The data set covers 16 crystals of space group Pm. Their density and volume per atom are computed values, from PBE+D3(BJ) calculations run in GPAW. The column giving mean atomic mass is obtained from each formula and is not an outcome of the calculations.

```
crystal       density (g/cm³)  mean atomic mass (u)  volume per atom (Å³)
ReWSe4                  9.412                114.32                20.170
Sn2SeS3                 4.921                 68.76                23.202
NbVW2SeS7               6.358                 67.91                17.735
MgSnO2                  4.603                 43.75                15.783
NbVSe5                  4.752                 76.96                26.890
WMoSe4                  8.170                 99.28                20.178
SiGe2SnSe4S4            4.793                 61.35                21.255
BiSb3Te4Se2             6.859                124.26                30.084
W3MoTe6Se2              9.227                130.92                23.561
W2Mo2Te7S               8.718                123.74                23.569
ZrHfSe3S                6.298                 89.78                23.671
CdHgBr2Cl2              5.424                 90.62                27.742
ScNbP2Cl2               4.151                 45.12                18.047
Hf2TeSe3                7.833                120.25                25.490
In8Te2Se3S3             5.296                 94.18                29.527
In4SbAsP2               5.241                 89.74                28.431
```

- There is a broad tendency for a higher density to go with a higher mean atomic mass.
- The trend does not hold for ReWSe4 and BiSb3Te4Se2. Although ReWSe4 has the higher density of the two (9.412 g/cm³ versus 6.859 g/cm³), its mean atomic mass of 114.32 u is lower than that of BiSb3Te4Se2 (124.26 u).
- Although the atoms of BiSb3Te4Se2 are heavier than those of ReWSe4, each occupies more space (30.084 Å³ against 20.170 Å³), and this is why BiSb3Te4Se2 has the lower density.
- Taking only the 5 crystals that contain tungsten, the mean density comes to 8.377 g/cm³. The other crystals give a mean of 5.470 g/cm³.

These calculations do not show whether all of these crystals can be made, and some of them exist only on paper.